In the following table I have gathered the work function and mean nearest-neighbour distance of 10 films with (111) faces that contain silicon, which were obtained from PBEsol calculations carried out in Quantum ESPRESSO.

```
crystal         crystal structure                     film  work function (eV)  mean nearest-neighbour distance (Å)
Ni3Pt2Si4(111)                  –   9 Å, Pt at the surface               5.184                                 2.26
CoSi2(111)               fluorite                   18.4 Å               5.169                                 2.29
IrSi2(111)               fluorite                    9.8 Å               5.116                                 2.43
Ru2SiGe3(111)                   –  14 Å, Si at the surface               4.845                                 2.48
NiSi2(111)                      –   9 Å, Si at the surface               4.547                                 2.31
Co3Cu2Si4(111)                  –   9 Å, Cu at the surface               4.465                                 2.25
Ni3Cu2Si4(111)                  –   9 Å, Cu at the surface               4.345                                 2.24
V2Ni3Si4(111)                   –    9 Å, V at the surface               4.007                                 2.31
V2Co3Si4(111)                   –    9 Å, V at the surface               3.370                                 2.30
Ti2Co3Si4(111)                  –   9 Å, Ti at the surface               2.899                                 2.29
```

Of all the crystals in the table, Ru2SiGe3(111) has the largest mean nearest-neighbour distance at 2.48 Å, while Ni3Cu2Si4(111) has the smallest mean nearest-neighbour distance at 2.24 Å. Comparing the mean nearest-neighbour distance with the work function, no clear relation between the two can be seen for these crystals.